Minimum direct gap and ionisation energy for a set of films that contain gallium

For 12 films that contain gallium, the table gives the minimum direct gap and ionisation energy. The calculations used WC as implemented in GPAW 26.7.0. Before these calculations, the structures were relaxed with PBEsol.

| crystal | crystal structure | film | minimum direct gap (eV) | ionisation energy (eV) |
|---|---|---|---|---|
| AlGaPN(11-20) | P3m1 | 6.9 Å | 1.54 | 5.2 |
| GaCl2(001) | Pnna | 9.5 Å | 3.82 | 6.8 |
| GaAlN2(11-20) | R3m | 9.4 Å | 2.22 | 5.8 |
| LiGaO2(11-20) | R-3m | 8.7 Å | 2.66 | 6.0 |
| Ga3InSbAs3(010) | Cm | 4.2 Å | 1.63 | 5.1 |
| GaInS2(100) | Pmn2_1 | 9.4 Å | 1.28 | 5.7 |
| Ga3SbAsP(010) | Imm2 | 4.1 Å | 0.91 | 4.7 |
| AlGaO3(11-20) | R3c | 4.9 Å | 2.07 | 6.9 |
| GaPO4(100) | I-4 | 9.9 Å | 3.31 | 8.5 |
| GaBSb2(11-20) | R3m | 4.0 Å | 1.14 | 4.9 |
| Ga2InP3(010) | Imm2 | 5.9 Å | 0.82 | 5.4 |
| Al2Ga3AsP4(010) | Cm | 3.9 Å | 2.05 | 5.7 |

The ionisation energy tends to be higher in crystals whose minimum direct gap is larger. The tendency does not hold for LiGaO2(11-20) and AlGaO3(11-20). Although the minimum direct gap of LiGaO2(11-20) is larger (2.66 eV against 2.07 eV), its ionisation energy is lower (6.0 eV against 6.9 eV). Of all entries, GaPO4(100) has the highest ionisation energy (8.5 eV). Ga3SbAsP(010) has the lowest (4.7 eV). Crystals that contain oxygen (3 of them) have a mean ionisation energy of 7.1 eV, compared with 5.5 eV for the others.